**Crystals of four elements: calculated minimum direct gaps**

For 17 crystals of four elements, the minimum direct gaps were calculated with PW91. The program used was GPAW 26.7.0. The table below shows the results. Before these calculations, the structures had been relaxed with PBE, which is a different method. The mean atomic mass follows from the chemical formula alone, so it is not a calculated result. Calculations of this kind do not show whether all of these crystals can be made. Some of them exist only on paper.

```
crystal            mean atomic mass (u)  minimum direct gap (eV)
CsPbI2Cl (Pmmm)                  125.87                    2.420
Zr2Rh2BiSb (R3m)                 119.83                    1.401
CsGeI2Cl (Pmmm)                   98.96                    1.995
SrPbBi4O8 (Amm2)                  89.91                    1.422
LaLuSO2 (P3m1)                    75.59                    2.777
ZrTiPb2O6 (P4mm)                  64.95                    2.881
Co2SbAsS2 (P2_1)                  63.11                    0.694
CaSn2PbO6 (Amm2)                  58.07                    2.228
Cu3TeS3Cl (R3m)                   56.23                    0.951
SrSc2PbO6 (R32)                   48.07                    0.492
AlGa2InO6 (Cm)                    37.72                    1.736
SrSc2ZrO6 (R32)                   36.48                    3.110
ScNbN2O (Cmmm)                    36.38                    1.548
LaIn3B4O12 (R32)                  35.93                    3.529
Li2Co3SbO8 (R-3m)                 31.46                    0.825
Al5In2BN8 (P3m1)                  30.46                    0.928
SiGeN2O (Cc)                      28.95                    3.682
```

For these crystals, the mean atomic mass and the minimum direct gap are not related in any obvious way.